## Mean nearest-neighbour distance and formation energy for a set of crystals that contain phosphorus

The 11 crystals that contain phosphorus in the table are listed with their mean nearest-neighbour distance and formation energy. These were obtained from calculations with PET-OMat-S in UPET. Unlike the other columns, the mean atomic mass is fixed by the chemical formula.

| crystal | structure | mean nearest-neighbour distance (Å) | mean atomic mass (u) | formation energy (eV/atom) |
|---|---|---|---|---|
| BaPtP | P2_13 | 2.65 | 121.1 | −1.0882 |
| TiAlInP3 | P3m1 | 2.43 | 47.1 | −0.3857 |
| Ba6SbPN2 | P4/mmm | 2.97 | 100.5 | −0.6860 |
| AlGa2BP4 | R3m | 2.22 | 37.6 | −0.2878 |
| AlGa3AsPN2 | Cm | 2.11 | 46.3 | −0.3091 |
| SrMnP2 | P4/nmm | 2.57 | 51.1 | −0.7203 |
| Zr4Si5P3 | Pm | 2.56 | 49.9 | −0.7392 |
| Mo3P | I-42m | 2.47 | 79.7 | −0.3420 |
| OsAsP | P2/m | 2.41 | 98.7 | −0.3188 |
| Al4Ga3As2P5 | R3m | 2.40 | 44.4 | −0.5059 |
| Al4Sb2PN | R3m | 2.32 | 49.6 | −0.1680 |

The mean nearest-neighbour distance tends to fall as the formation energy rises. Compare Ba6SbPN2 with Zr4Si5P3: the formation energy is −0.6860 eV/atom and −0.7392 eV/atom, so Ba6SbPN2 has the higher formation energy. The mean nearest-neighbour distance of Ba6SbPN2 (2.97 Å) is nevertheless larger than that of Zr4Si5P3 (2.56 Å). In the table, Ba6SbPN2 has the largest mean nearest-neighbour distance, at 2.97 Å, and AlGa3AsPN2 has the smallest mean nearest-neighbour distance, at 2.11 Å.

It should be kept in mind that these calculations do not decide whether all of the crystals can be made, and that some exist only on paper.